# Results for crystals that contain palladium: degree of spin polarisation near the Fermi level and volume per atom

The following table lists 20 crystals that contain palladium together with their degree of spin polarisation near the Fermi level and volume per atom, values that were obtained from PBE calculations carried out in the unnamed plane-wave code.

| crystal | structure | degree of spin polarisation (%) | volume per atom (Å³) |
|---|---|---|---|
| In2CoAu6Pd | P3m1 | 49 | 20.03 |
| MnPd | R-3m | 54 | 15.24 |
| FePd4 | R-3m | 25 | 14.81 |
| NiPd5 | P-3m1 | 42 | 14.72 |
| FePd | CsCl type | 84 | 14.20 |
| NiCuAgPd | Cm | 53 | 14.15 |
| FePd | R-3m | 69 | 13.94 |
| Fe4Pd3 | R-3m | 69 | 13.79 |
| NiPdRu | Fmm2 | 12 | 13.73 |
| CoPd | R-3m | 75 | 13.38 |
| CoPd | C2/m | 78 | 13.34 |
| TiCo2Pd | P4mm | 24 | 13.33 |
| CoPdRu2Si2 | P-6m2 | 10 | 13.01 |
| MnCo2Pd | P4mm | 49 | 12.88 |
| Fe3CoCuPd | Amm2 | 57 | 12.37 |
| Mn6FePd | Pm-3 | 10 | 11.52 |
| CoNi6Pd | P4/mmm | 74 | 11.51 |
| Co9Pd | Amm2 | 65 | 11.37 |
| MgNiPd2O4 | C2/m | 19 | 11.30 |
| FeNiPd2O4 | C2/m | 24 | 10.84 |

In this table, the degree of spin polarisation near the Fermi level and the volume per atom do not appear to be related in any clear way.